This table covers 13 point defects in crystals that contain titanium. Their density of states near the Fermi level and substitution energy were calculated in the unnamed plane-wave code at the PBEsol level.

| crystal | crystal structure | defect | DOS within 0.4 eV of the Fermi level (states/eV per atom) | substitution energy (eV) |
|---|---|---|---|---|
| ZrTiCu2 | Cm | Co-doped, cell of 24 atoms | 1.04 | -0.53 |
| Ti2PdPt9 | P4/mmm | Cu-doped, cell of 24 atoms | 0.71 | 0.48 |
| Ti4Si3Ge | Fmmm | Ta-doped, cell of 32 atoms | 0.61 | 0.71 |
| TiVC2 | P4/mmm | Mn-doped, cell of 32 atoms | 0.43 | 2.41 |
| Ti2InC | P6_3/mmc | Cd-doped, cell of 32 atoms | 0.40 | 0.57 |
| HfTi4N5 | R-3m | Zr-doped, cell of 40 atoms | 0.39 | 0.00 |
| Ti6CN5 | C2/m | O-doped, cell of 24 atoms | 0.39 | -1.54 |
| TiMoN2 | C2/m | V-doped, cell of 32 atoms | 0.38 | -1.03 |
| Ti2CN | R-3m | O-doped, cell of 28 atoms | 0.32 | -1.83 |
| Ti2MoSi6 | C222 | V-doped, cell of 36 atoms | 0.32 | 0.14 |
| Ti3SeS2 | Cm | Hf-doped, cell of 36 atoms | 0.32 | 0.21 |
| TiRu | CsCl type | Fe-doped, cell of 32 atoms | 0.31 | 0.67 |
| Hf3Ti3C2N4 | Cm | Sn-doped, cell of 36 atoms | 0.30 | 5.95 |

The highest substitution energy in the table belongs to Sn-doped Hf3Ti3C2N4 (5.95 eV), the lowest to O-doped Ti2CN (-1.83 eV). No clear link between substitution energy and density of states near the Fermi level appears in these data. For the defect energies, atoms are exchanged with the pure elements, and every defect is neutral.